Results for crystals that contain mercury: density and mean nearest-neighbour distance

The table lists the density and mean nearest-neighbour distance of 16 crystals that contain mercury, calculated with PW91 in SIESTA. Mean atomic masses were determined from the formulae and are not outputs of the calculations.

```
crystal                    density (g/cm³)  mean nearest-neighbour distance (Å)  mean atomic mass (u)
Mg2HgSeS2 (Imm2)                     4.181                                 2.53                    65
HgAl2Se4 (I-4)                       5.021                                 2.48                    81
Be2HgSeS2 (Imm2)                     5.344                                 2.21                    60
Li3Hg (Fm-3m)                        5.517                                 2.79                    55
MgHgH3F (Amm2)                       5.614                                 1.91                    41
Cd4HgSe5 (R3m)                       5.785                                 2.69                   105
CdHgS2 (Pmn2_1)                      5.881                                 2.58                    94
ZnHgS2 (P3m1)                        5.941                                 2.41                    83
CsHgF3 (cubic perovskite)            6.467                                 2.52                    78
CdHg4S5 (I-4m2)                      6.640                                 2.59                   108
ZnHgTeSe (R3m)                       6.681                                 2.57                   118
MgHg4Te2Se3 (R3m)                    6.741                                 2.74                   132
CdHg4Te5 (I-4m2)                     7.048                                 2.87                   155
CdHg4Se5 (I-4m2)                     7.097                                 2.71                   131
Hg2SeS (R3m)                         7.362                                 2.63                   128
Hg2SeS (P3m1)                        7.620                                 2.61                   128
```

On the whole, the density is higher where the mean atomic mass is higher, although the tendency is not strict. The tendency does not hold for Mg2HgSeS2 compared with MgHgH3F. With mean atomic mass values of 65 u and 41 u, their densities are 4.181 g/cm³ and 5.614 g/cm³, so the density of Mg2HgSeS2 is lower.

Despite the heavier atoms of Mg2HgSeS2, its density is lower than that of MgHgH3F. The volume per atom is larger (25.965 Å³ against 12.172 Å³), and since density is mass over volume per atom, this accounts for the difference. If the table is divided, the 3 crystals that contain magnesium give a mean density of 5.512 g/cm³, and the others give 6.339 g/cm³.